The table lists the maximum atomic spin moment, density of states near the Fermi level and work function of 6 films that contain iridium. All values were calculated with PBE in VASP.

```
crystal         crystal structure                     film  max. spin moment of an atom (μB)  DOS within 0.2 eV of the Fermi level (states/eV per atom)  work function (eV)
Zr2Ir3Ru3(111)                  –   9 Å, Ru at the surface                               0.0                                                       1.23               4.434
CoNiCuIr(110)                Pmm2                    4.2 Å                               1.8                                                       1.26               5.076
Co3Ir(110)                 Cmc2_1                    4.4 Å                               1.9                                                       1.29               4.835
Co2Rh3Ir(100)                   –  13 Å, Co at the surface                               1.9                                                       1.38               4.694
Co2Ir(001)                   C2/c                    6.3 Å                               1.7                                                       1.40               5.127
Ni2CuIr(110)                 Pmmm                    4.2 Å                               0.6                                                       1.45               5.109
```

- In most cases, a larger work function goes with a higher density of states near the Fermi level. There may be exceptions.
- Compare CoNiCuIr(110) with Co2Rh3Ir(100). The work function is larger for CoNiCuIr(110) (5.076 eV) than for Co2Rh3Ir(100) (4.694 eV). But the density of states near the Fermi level of CoNiCuIr(110) (1.26 states/eV per atom) is lower than that of Co2Rh3Ir(100) (1.38 states/eV per atom).
- The largest work function belongs to Co2Ir(001), with 5.127 eV. The smallest work function belongs to Zr2Ir3Ru3(111), with 4.434 eV.